Point defects in crystals that contain niobium and their substitution energy and change in volume per atom

The calculations used PBEsol in the unnamed plane-wave code and cover 9 point defects in crystals that contain niobium. For each, the table gives the substitution energy and change in volume per atom.

```
crystal     crystal structure                                                               defect  substitution energy (eV)  change in volume (%)
NbB                      Cmcm                                           Se-doped, cell of 28 atoms                     3.413                 3.160
Zr3NbN4                  Cmmm                                            S-doped, cell of 32 atoms                     2.432                 3.024
TaNbN2                  P-6m2                                           Bi-doped, cell of 36 atoms                     6.309                 2.540
Ba2TiNbO6              P4/mmm                                            N-doped, cell of 30 atoms                     3.373                 0.562
Nb                     I4/mmm  Zr-doped, +1.5% biaxial strain in the (001) plane, cell of 32 atoms                     0.276                 0.504
Nb4N5                    I4/m                                            O-doped, cell of 36 atoms                    −1.807                 0.216
Hf2Ti2NbN5                R3m                                           Ta-doped, cell of 40 atoms                     0.135                −0.013
NbCu3S4                 P-43m                                           Ti-doped, cell of 32 atoms                    −0.240                −0.292
Zr3Hf2NbN6               P3m1                                            V-doped, cell of 48 atoms                     1.019                −0.625
```

A higher substitution energy generally goes with a larger change in volume per atom, although not in every case. V-doped Zr3Hf2NbN6 and O-doped Nb4N5 run against this tendency. V-doped Zr3Hf2NbN6 has the higher substitution energy of the two (1.019 eV against −1.807 eV), yet its change in volume per atom is smaller (−0.625 % against 0.216 %). Of all crystals listed, Se-doped NbB has the largest change in volume per atom (3.160 %), while V-doped Zr3Hf2NbN6 has the smallest change in volume per atom (−0.625 %). A similar substitution energy does not guarantee a similar change in volume per atom. Se-doped NbB and N-doped Ba2TiNbO6 have a substitution energy of 3.413 eV and 3.373 eV but a change in volume per atom of 3.160 % and 0.562 %. We consider neutral defects only. Their energies are computed for atoms exchanged with the pure elements.